# Minimum optical phonon frequency and lattice parameter c of crystals of the WC type

Calculations with PBEsol in VASP 6.6.1 gave the minimum optical phonon frequency and lattice parameter c of 10 crystals of the WC type shown in the table.

| crystal | min. optical phonon at Γ (cm⁻¹) | c (Å) |
|---|---|---|
| HgPb | 24.46 | 5.265 |
| ZnGa | 41.51 | 5.040 |
| TiAl | 182.68 | 4.621 |
| NbAl | 176.85 | 4.605 |
| TiCu | 120.16 | 4.527 |
| PtMo | 151.24 | 4.482 |
| RuW | 121.84 | 4.426 |
| VAl | 203.37 | 4.376 |
| NiAg | 100.33 | 4.359 |
| GaAg | 83.73 | 4.351 |

- The largest value of lattice parameter c belongs to HgPb (5.265 Å), the smallest to GaAg (4.351 Å).
- There is no evident relation between lattice parameter c and minimum optical phonon frequency among these crystals.
- VAl and NiAg have nearly the same lattice parameter c (4.376 Å and 4.359 Å) but clearly different minimum optical phonon frequency (203.37 cm⁻¹ and 100.33 cm⁻¹).